# Mean nearest-neighbour distance and band gap of crystals of space group P4mm that contain oxygen

Listed here are 8 crystals of space group P4mm that contain oxygen together with their mean nearest-neighbour distance and band gap. The values come from LDA calculations run in SIESTA 5.4.2.

| crystal | mean nearest-neighbour distance (Å) | band gap (eV) |
|---|---|---|
| LiNbO3 | 1.933 | 1.59 |
| TiHgBi2O6 | 1.997 | 1.78 |
| NaNbO3 | 2.041 | 1.56 |
| TiSnPb2O6 | 2.069 | 1.68 |
| AgNbO3 | 2.074 | 1.31 |
| KNbO3 | 2.105 | 1.43 |
| BaZrNbSnO6 | 2.179 | 0.00 |
| SnPb3O4 | 2.288 | 0.73 |

Crystals with a larger mean nearest-neighbour distance tend to have a smaller band gap. Compare TiHgBi2O6 with LiNbO3: the mean nearest-neighbour distance is 1.997 Å for TiHgBi2O6 and 1.933 Å for LiNbO3, so TiHgBi2O6 has the larger mean nearest-neighbour distance. Its band gap, however, is larger, 1.78 eV against 1.59 eV. The largest band gap in the table belongs to TiHgBi2O6, at 1.78 eV, and the smallest to BaZrNbSnO6, at 0.00 eV.